### How elemental crystals compare: Poisson's ratio, Debye temperature, Young's modulus and elastic constant C11

The table lists 10 elemental crystals. For each one it gives the Poisson's ratio, Debye temperature, Young's modulus and elastic constant C11. All values were calculated with SevenNet-l3i5 in SevenNet 0.13.0.

```
crystal  structure  Poisson's ratio  elastic Debye temperature (K)  Young's modulus (GPa)  C11 (GPa)
Sn          I4/mmm            0.469                             71                    8.4       44.5
Th             fcc            0.339                            138                   55.4       82.1
Ca             fcc            0.296                            204                   18.6       20.4
Mo             bcc            0.442                            244                   94.6      376.1
Re             fcc            0.379                            296                  267.1      455.1
Cu             fcc            0.381                            313                  111.2      182.6
Ir             fcc            0.345                            324                  329.9      461.6
Ru             fcc            0.368                            385                  251.3      393.6
Rh             fcc            0.331                            402                  271.8      347.2
Cr             bcc            0.346                            507                  236.1      342.6
```

Ir has the highest Young's modulus in the table, at 329.9 GPa. Sn has the lowest, at 8.4 GPa. In most cases, the crystal with the higher elastic constant C11 also has the higher Young's modulus. Mo and Cr go against the trend. The elastic constant C11 is 376.1 GPa for Mo and 342.6 GPa for Cr. But the Young's modulus is 94.6 GPa for Mo and 236.1 GPa for Cr, so it is lower for Mo.